The following table covers 9 crystals that contain iron. Their degree of spin polarisation near the Fermi level, density of states near the Fermi level and net spin moment per atom are not measured values but results of LDA calculations that I carried out with CP2K. Before these calculations, I relaxed the crystal structures with PBE. The mean atomic mass in the table is not a result of the calculations but follows from the chemical formula.

```
crystal            degree of spin polarisation (%)  DOS within 0.2 eV of the Fermi level (states/eV per atom)  mean atomic mass (u)  net moment per atom (μB)
AlFe2Co3 (P4/mmm)                             10.1                                                       0.39                  52.6                     1.636
TiFe2BiO6 (R3)                                14.5                                                       0.85                  46.5                     0.018
MgFeO2 (R-3m)                                100.0                                                       0.43                  28.0                     1.000
Mn5FeSn2 (Amm2)                                2.5                                                       1.10                  71.0                     1.476
Y2MnFeO6 (Fm-3m)                              97.1                                                       0.24                  38.5                     0.700
Fe2SiGe (P2_1)                                74.5                                                       0.81                  53.1                     0.514
Mn2FeGe (Ama2)                                18.0                                                       0.88                  59.6                     1.352
LaYFe2O6 (P4/mmm)                             53.8                                                       0.46                  43.5                     0.595
V3Fe3Sn2 (P-6m2)                              10.6                                                       0.80                  69.7                     0.713
```

The degree of spin polarisation near the Fermi level ranges from 2.5 % for Mn5FeSn2 to 100.0 % for MgFeO2. The table shows a general trend of lower mean atomic masses in crystals with higher degrees of spin polarisation near the Fermi level. The tendency does not hold for Fe2SiGe and TiFe2BiO6. The degree of spin polarisation near the Fermi level is 74.5 % for Fe2SiGe and 14.5 % for TiFe2BiO6, so it is higher for Fe2SiGe, whereas the mean atomic mass of Fe2SiGe (53.1 u) is higher than that of TiFe2BiO6 (46.5 u). Mn2FeGe and AlFe2Co3 also depart from the tendency. Although the degree of spin polarisation near the Fermi level of Mn2FeGe is higher, at 18.0 % compared with 10.1 % for AlFe2Co3, its mean atomic mass (59.6 u) is higher than that of AlFe2Co3 (52.6 u).